Point defects in crystals that contain iron, calculated defect formation energy, maximum gap near the Fermi level and maximum shift of a host atom

The table lists defect formation energy, maximum gap near the Fermi level and maximum shift of a host atom for 19 point defects in crystals that contain iron, calculated with PBE in VASP.

```
crystal      crystal structure                                                                     defect  defect formation energy (eV)  max. gap near the Fermi level (eV)  max. shift of a host atom (Å)
Cs2CdFeC6N6              Fm-3m                                                N vacancy, cell of 31 atoms                           4.7                               1.787                           0.89
SrMg2FeH8                P-3m1                                        Fe-on-Mg antisite, cell of 36 atoms                           2.4                               0.880                           0.18
BiFeO3                     R3c                                           O interstitial, cell of 31 atoms                           1.4                               0.873                           0.87
ScFeO3                     R3c                                        Fe-on-Sc antisite, cell of 40 atoms                           5.8                               0.819                           0.11
TiFeO3                     R3c                                               Fe vacancy, cell of 39 atoms                          -0.3                               0.777                           0.19
Sr2FeH6                  Fm-3m                                                H vacancy, cell of 35 atoms                           1.5                               0.740                           0.06
FeBO3                     R-3c                                           H interstitial, cell of 41 atoms                           0.0                               0.685                           0.19
AlFeBi2O6                   R3                                  O vacancy (3-fold site), cell of 29 atoms                           3.2                               0.602                           0.70
NbFeSb            half-Heusler                                        Sb-on-Nb antisite, cell of 24 atoms                           1.7                               0.559                           0.05
Fe2SbAsO6                  R3m                                           H interstitial, cell of 31 atoms                           1.3                               0.488                           0.28
SrHfFe2O6                   R3                                               Sr vacancy, cell of 39 atoms                           6.3                               0.390                           0.32
FeS2                      Pnnm  Fe-on-S antisite, +2% biaxial strain in the (001) plane, cell of 24 atoms                           1.8                               0.265                           0.05
FePCl                   Pmn2_1                                         P-on-Cl antisite, cell of 24 atoms                           0.6                               0.251                           0.37
ScFe2BiO6                   R3                                               Bi vacancy, cell of 39 atoms                           2.7                               0.244                           0.34
ScFeBi2O6                   R3                                 Bi vacancy (site 2 of 2), cell of 29 atoms                           3.7                               0.239                           0.29
RbFeTe2                   C2/c                                               Rb vacancy, cell of 31 atoms                           2.2                               0.234                           0.23
Sc2FeBiO6                   R3                                               Fe vacancy, cell of 39 atoms                           4.1                               0.231                           0.36
BaFe2S4                   I4/m                                               Ba vacancy, cell of 27 atoms                           5.5                               0.215                           0.05
NaFeN                   Cmc2_1      Na vacancy, −1% biaxial strain in the (10-10) plane, cell of 23 atoms                           0.7                               0.212                           0.04
```

Sorting by the maximum shift of a host atom leaves the maximum gap near the Fermi level without a clear pattern. The maximum gap near the Fermi level is largest for the N vacancy in Cs2CdFeC6N6, at 1.787 eV, and smallest for the Na vacancy in NaFeN, at 0.212 eV.

Defect energies are for neutral defects, with atoms exchanged with the pure elements.